### Calculated distance to the site's neighbours and change in volume per atom of point defects in crystals that contain tin

8 point defects in crystals that contain tin are listed below with their distance to the site's neighbours and change in volume per atom. All values were calculated with PBEsol in Quantum ESPRESSO.

\begin{tabular}{lrrrr}
\hline
crystal & crystal structure & defect & mean distance to neighbours (Å) & change in volume (\%) \\
\hline
InCdAu2Sn & P-6m2 & 25\% Ag & 2.874 & -0.393 \\
Ge5Sn7 & Pmm2 & 20\% As & 2.600 & 0.832 \\
Si3Sn5 & P-43m & P-doped, cell of 32 atoms & 2.640 & 0.540 \\
Si4SnC5 & P3m1 & Ge-doped, cell of 30 atoms & 1.996 & 0.912 \\
Ge3Sn3N8 & P-6 & C-doped, cell of 28 atoms & 2.085 & 1.218 \\
SiGe2Sn3 & Imm2 & 25\% As & 2.624 & 0.953 \\
LaAuSn & P6\_3mc & 25\% Li, +1.2\% biaxial strain in the (0001) plane & 3.066 & 0.189 \\
SnSe & rock salt & Cd-doped, cell of 32 atoms & 2.890 & -0.773 \\
\hline
\end{tabular}

C-doped Ge3Sn3N8 has the largest change in volume per atom in the table (1.218 %), and Cd-doped SnSe has the smallest change in volume per atom (-0.773 %). Where the change in volume per atom is larger, the distance to the site's neighbours is usually smaller.

Compare C-doped Ge3Sn3N8 and Ge-doped Si4SnC5: change in volume per atom 1.218 % against 0.912 %, distance to the site's neighbours 2.085 Å against 1.996 Å. Despite the larger change in volume per atom, C-doped Ge3Sn3N8 has the larger distance to the site's neighbours. Mean change in volume per atom: 1.001 % for the 3 crystals that contain germanium, 0.095 % for the rest.